The table lists the defect formation energy, maximum gap near the Fermi level and maximum shift of a host atom of 14 point defects in crystals that contain tin, calculated with PBE+D3(BJ) in the unnamed code.

| crystal | crystal structure | defect | defect formation energy (eV) | max. gap near the Fermi level (eV) | max. shift of a host atom (Å) |
|---|---|---|---|---|---|
| HfSn2SeS5 | P3m1 | Hf-on-Sn antisite (next to 6 S), cell of 36 atoms | -2.84 | 0.2 | 0.018 |
| Zr2Sn2Se5S3 | Cm | S-on-Se antisite (site 1 of 5), cell of 24 atoms | -0.29 | 0.4 | 0.031 |
| SnSeS | P-3m1 | Se-on-S antisite, cell of 24 atoms | 0.23 | 0.7 | 0.034 |
| HfSn2Se2S4 | P3m1 | Se-on-Sn antisite (next to 3 S and 3 Se), cell of 36 atoms | 1.74 | 0.6 | 0.041 |
| SiSnS4 | P-4m2 | Si-on-S antisite (next to 2 Si), cell of 24 atoms | 2.70 | 0.3 | 0.054 |
| TiSn2Se3S3 | P3m1 | S-on-Sn antisite (site 1 of 2), cell of 36 atoms | 2.15 | 0.2 | 0.095 |
| GeSn2Se5S | Cm | Se-on-Ge antisite, cell of 36 atoms | 0.82 | 0.3 | 0.100 |
| Zr2TiSnN4Cl4 | Fmm2 | Ti-on-Zr antisite, cell of 36 atoms | 0.77 | 1.3 | 0.188 |
| MgSn5O6 | Cm | Sn vacancy (site 5 of 5), cell of 35 atoms | 2.61 | 0.9 | 0.307 |
| Pt2SnS6 | P-3m1 | Pt interstitial, cell of 37 atoms | 1.19 | 0.2 | 0.486 |
| PtSnS4 | P2/m | Sn vacancy, cell of 23 atoms | 4.61 | 0.2 | 0.570 |
| Sn2SeS3 | Cm | S vacancy (site 1 of 3), +0.75% biaxial strain in the (100) plane, cell of 35 atoms | 1.97 | 0.2 | 0.783 |
| TiSnS4 | P-3m1 | Ti vacancy, cell of 23 atoms | 5.37 | 1.0 | 0.790 |
| MgSnO2 | Pm | Mg vacancy (site 1 of 3), cell of 23 atoms | 4.71 | 0.9 | 1.029 |

- The largest maximum shift of a host atom in the table belongs to the Mg vacancy in MgSnO2, 1.029 Å, the smallest to the Hf-on-Sn antisite in HfSn2SeS5, 0.018 Å.
- In most cases, the crystals with the larger maximum shift of a host atom also have the higher defect formation energy.
- Against this tendency, the Pt interstitial in Pt2SnS6 has a larger maximum shift of a host atom than the Si-on-S antisite in SiSnS4 (0.486 Å against 0.054 Å) and yet a lower defect formation energy (1.19 eV against 2.70 eV).
- The tendency also fails for the Ti-on-Zr antisite in Zr2TiSnN4Cl4 and the Se-on-Sn antisite in HfSn2Se2S4: with 0.188 Å against 0.041 Å, the Ti-on-Zr antisite in Zr2TiSnN4Cl4 has a larger maximum shift of a host atom, while its defect formation energy of 0.77 eV is lower than the Se-on-Sn antisite in HfSn2Se2S4's 1.74 eV.
- Averaged over the 7 crystals that contain selenium, the maximum shift of a host atom is 0.157 Å, against 0.489 Å for the others.

All defects are neutral. Their energies assume that atoms are exchanged with the pure elements.